# Crystals that contain oxygen and their calculated net spin moments per atom

We computed the net spin moments per atom of 12 crystals that contain oxygen with vdW-DF in SIESTA. The values are listed below. Before these calculations, the structures were relaxed with a different method, r2SCAN. No calculation is needed for the mean atomic mass, which follows from the formula.

```json
[
  {"crystal": "MgVO3", "structure": "Cmcm", "mean atomic mass (u)": 24.65, "net moment per atom (μB)": 0.200},
  {"crystal": "VO2", "structure": "rutile", "mean atomic mass (u)": 27.65, "net moment per atom (μB)": 0.332},
  {"crystal": "CaVO3", "structure": "Cmcm", "mean atomic mass (u)": 27.80, "net moment per atom (μB)": 0.200},
  {"crystal": "V2O3", "structure": "R-3c", "mean atomic mass (u)": 29.98, "net moment per atom (μB)": 0.794},
  {"crystal": "VNiO3", "structure": "Cmcm", "mean atomic mass (u)": 31.53, "net moment per atom (μB)": 0.487},
  {"crystal": "Fe2O3", "structure": "R-3c", "mean atomic mass (u)": 31.94, "net moment per atom (μB)": 1.497},
  {"crystal": "NbVO4", "structure": "P-42_1m", "mean atomic mass (u)": 34.64, "net moment per atom (μB)": 0.333},
  {"crystal": "YCrO3", "structure": "Pnma", "mean atomic mass (u)": 37.78, "net moment per atom (μB)": 0.600},
  {"crystal": "Nb3VO8", "structure": "Cmmm", "mean atomic mass (u)": 38.14, "net moment per atom (μB)": 0.274},
  {"crystal": "VCdO3", "structure": "Cmcm", "mean atomic mass (u)": 42.27, "net moment per atom (μB)": 0.200},
  {"crystal": "HfVO4", "structure": "R-3m", "mean atomic mass (u)": 48.90, "net moment per atom (μB)": 0.167},
  {"crystal": "Ta2VMoO6", "structure": "R3", "mean atomic mass (u)": 60.48, "net moment per atom (μB)": 0.298}
]
```

Knowing the net spin moment per atom of a crystal in this set tells one little about its mean atomic mass. Among the crystals in the table, Fe2O3 has the largest net spin moment per atom (1.497 μB) and HfVO4 has the smallest net spin moment per atom (0.167 μB).